### Films that contain sodium: minimum direct gap, electron affinity and ionisation energy

Using PBEsol in GPAW 26.7.0, I worked out the minimum direct gap, electron affinity and ionisation energy for 12 films that contain sodium, and these calculated values make up the table below. All structures had first been relaxed with PBE, and these relaxed structures were then used for the calculations.

```
crystal,crystal structure,film,minimum direct gap (eV),electron affinity (eV),ionisation energy (eV)
Na3HF2(001),C2/m,19.0 Å,3.869,0.71,4.6
NaLiC2(100),Imm2,6.1 Å,3.348,1.73,5.0
NaYF4(11-20),R-3m,5.9 Å,5.883,2.14,8.0
Na2Te(010),Pnma,9.6 Å,1.645,2.60,4.2
Na2Se(110),–,"10 Å, Na at the surface",2.061,2.62,4.6
NaBiF4(11-20),R-3m,6.2 Å,3.786,2.75,6.5
NaS(11-20),P6_3/mmc,11.3 Å,1.156,3.04,4.2
NaLiSe(110),–,"10 Å, Li at the surface",2.336,3.04,5.3
Na2HgO2(110),I4/mmm,9.8 Å,1.848,3.05,4.9
Na2ZnSnSb2(100),–,"9 Å, Sn at the surface",0.356,3.51,3.8
NaBiSe2(001),Fd-3m,15.1 Å,1.512,3.61,4.9
NaCuO2(010),C2/m,8.3 Å,0.621,3.66,4.2
```

On the whole, crystals with a higher ionisation energy also have a larger minimum direct gap, although the pattern is not perfect. One exception concerns NaLiSe(110) and Na3HF2(001). The ionisation energy is higher for NaLiSe(110) (5.3 eV) than for Na3HF2(001) (4.6 eV), while the minimum direct gap of NaLiSe(110), at 2.336 eV, is smaller than that of Na3HF2(001), at 3.869 eV.

The minimum direct gap is largest for NaYF4(11-20), at 5.883 eV, and smallest for Na2ZnSnSb2(100), at 0.356 eV. Taking the 3 crystals that contain fluorine on their own gives a mean minimum direct gap of 4.513 eV, while the rest of the table averages 1.654 eV.